Calculated values of substitution energy, distance to the site's neighbours and maximum gap near the Fermi level for phosphorus-doped crystals that contain sulfur

The substitution energy, distance to the site's neighbours and maximum gap near the Fermi level of 8 phosphorus-doped crystals that contain sulfur are listed in the table below. All values were calculated with PBEsol in VASP.

| crystal | crystal structure | defect | substitution energy (eV) | mean distance to neighbours (Å) | max. gap near the Fermi level (eV) |
|---|---|---|---|---|---|
| Cd2SeS | P3m1 | P-doped, cell of 36 atoms | 2.1 | 2.4849 | 0.537 |
| Pb2TeS | R-3m | P-doped, cell of 28 atoms | 1.6 | 2.9177 | 0.371 |
| Zn6TeSe3S2 | Pm | P-doped, cell of 24 atoms | 1.6 | 2.2956 | 0.975 |
| MnS | R-3m | P-doped, cell of 28 atoms | 1.3 | 2.3888 | 0.250 |
| Zn2CdTeS2 | P3m1 | P-doped, cell of 36 atoms | 1.4 | 2.4063 | 0.220 |
| MoS2 | – | P-doped, sheet, cell of 36 atoms | 2.1 | 2.4259 | 1.760 |
| LaS2 | P2_1/c | P-doped, cell of 24 atoms | 2.9 | 2.9341 | 0.239 |
| ZnCd4Se2S3 | R3m | P-doped, cell of 30 atoms | 2.3 | 2.4739 | 0.526 |

For the crystals considered here, maximum gap near the Fermi level and substitution energy vary largely independently of each other. The maximum gap near the Fermi level is largest for P-doped MoS2 (1.760 eV) and smallest for P-doped Zn2CdTeS2 (0.220 eV).